## Distance to the site's neighbours and change in volume per atom of point defects in crystals that contain niobium

The table below lists the distance to the site's neighbours and change in volume per atom of 12 point defects in crystals that contain niobium, calculated with r2SCAN in GPAW.

| crystal | crystal structure | defect | mean distance to neighbours (Å) | change in volume (%) |
|---|---|---|---|---|
| Ti3NbN4 | Cmmm | 25% C | 2.1255 | 1.6 |
| TiNbO4 | Imm2 | 25% N | 1.9662 | -1.5 |
| TiNbSbO6 | P-1 | 8.33% N | 2.0861 | 1.7 |
| HfTaNb2C4 | Cmmm | 25% O | 2.3596 | 0.2 |
| Ti3NbC2 | Imm2 | 16.7% Ta | 2.1408 | 0.1 |
| TaNbAl10 | P312 | 10% Sn | 2.9120 | 4.3 |
| Nb2AsC | P6_3/mmc | 25% B | 2.2841 | 0.9 |
| Ta4NbVC4 | C2/m | 25% Zr | 2.2563 | 3.2 |
| TaNbP2 | Cm | 16.7% Ti | 2.5222 | -0.2 |
| NbN | WC type | 25% Mo | 2.2103 | -1.9 |
| TaNbCo3Ru3 | P-4m2 | 16.7% Ir | 2.6804 | 0.2 |
| La2TaNbO8 | C2 | Y-doped, cell of 24 atoms | 2.4043 | -3.0 |

The largest distance to the site's neighbours in the table is found for TaNbAl10 with 10% Sn (2.9120 Å), and the smallest distance to the site's neighbours for TiNbO4 with 25% N (1.9662 Å). No consistent tendency linking change in volume per atom to distance to the site's neighbours can be made out from these data. A mean distance to the site's neighbours of 2.5225 Å is obtained for the 6 crystals that contain tantalum, compared with 2.1355 Å for the others.